# Change in volume per atom, density of states near the Fermi level and distance to the site's neighbours of point defects in crystals that contain molybdenum

Each row of the table is one of 8 point defects in crystals that contain molybdenum, and the columns give the change in volume per atom, density of states near the Fermi level and distance to the site's neighbours. These values were obtained by calculation with PBEsol in Quantum ESPRESSO 7.5.

```
crystal      crystal structure                      defect  change in volume (%)  DOS within 0.4 eV of the Fermi level (states/eV per atom)  mean distance to neighbours (Å)
TaWMo2N4                  P3m1                       25% B                  2.99                                                       0.28                             2.22
Hf2Nb2Mo2C5                 Cm                       25% W                 -0.09                                                       0.35                             2.16
WMoN2                   Pmc2_1                      25% Ta                  0.61                                                       0.41                             2.18
MoSiC2                     R3m  In-doped, cell of 28 atoms                  2.96                                                       0.44                             2.20
W4MoN5                   P-6m2   O-doped, cell of 40 atoms                  0.81                                                       0.51                             2.29
WMo                       Cmmm                    6.25% Nb                  0.39                                                       0.53                             2.74
Hf2Mo2CN                  Cmmm   S-doped, cell of 24 atoms                  3.86                                                       0.62                             2.33
AlNiCuMo                  Pmmm                      25% Ga                 -0.13                                                       0.96                             2.63
```

Scanning the change in volume per atom column, you will find the largest value for S-doped Hf2Mo2CN, at 3.86 %, and the smallest for AlNiCuMo with 25% Ga, at -0.13 %. The density of states near the Fermi level and the change in volume per atom do not follow each other in any clear way across these crystals.